Calculation results for point defects in crystals that contain tungsten, maximum shift of a host atom and outward shift of the neighbours

This table holds calculated maximum shift of a host atom and outward shift of the neighbours for 10 point defects in crystals that contain tungsten. The method was PET-OMAD-S+D3(BJ), run in UPET 0.3.1.

```
crystal     crystal structure                                                            defect  max. shift of a host atom (Å)  mean outward shift of neighbours (Å)
WMoSe4                  P-6m2                                      Mo vacancy, cell of 23 atoms                           0.06                                 -0.06
W2Se3S                   P3m1                                       S vacancy, cell of 23 atoms                           0.04                                 -0.04
W3MoTe2Se6                 Pm                 Se-on-Te antisite (next to 3 W), cell of 24 atoms                           0.04                                 -0.03
WMoSe2S2                 P3m1                        Se vacancy (next to 3 W), cell of 23 atoms                           0.04                                 -0.03
WSeS                        –                                S vacancy, sheet, cell of 35 atoms                           0.10                                 -0.02
WMoS4                   P-6m2                        S vacancy (next to 3 Mo), cell of 23 atoms                           0.05                                  0.00
W3MoS8                   Imm2                   S-on-W antisite (site 2 of 2), cell of 24 atoms                           0.05                                  0.02
W2MoSi6                  C222  Mo-on-Si antisite (next to 3 Mo, 5 Si and 2 W), cell of 36 atoms                           0.08                                  0.02
WMoSeS3                  P3m1                  Se-on-S antisite (site 2 of 3), cell of 24 atoms                           0.03                                  0.03
W4Te3Se5                 P3m1                  Se-on-W antisite (site 4 of 4), cell of 36 atoms                           0.25                                  0.12
```

The Se-on-W antisite in W4Te3Se5 has the largest outward shift of the neighbours in the table, at 0.12 Å. The Mo vacancy in WMoSe4 has the smallest, at -0.06 Å. Knowing the maximum shift of a host atom of a crystal in this table says little about its outward shift of the neighbours.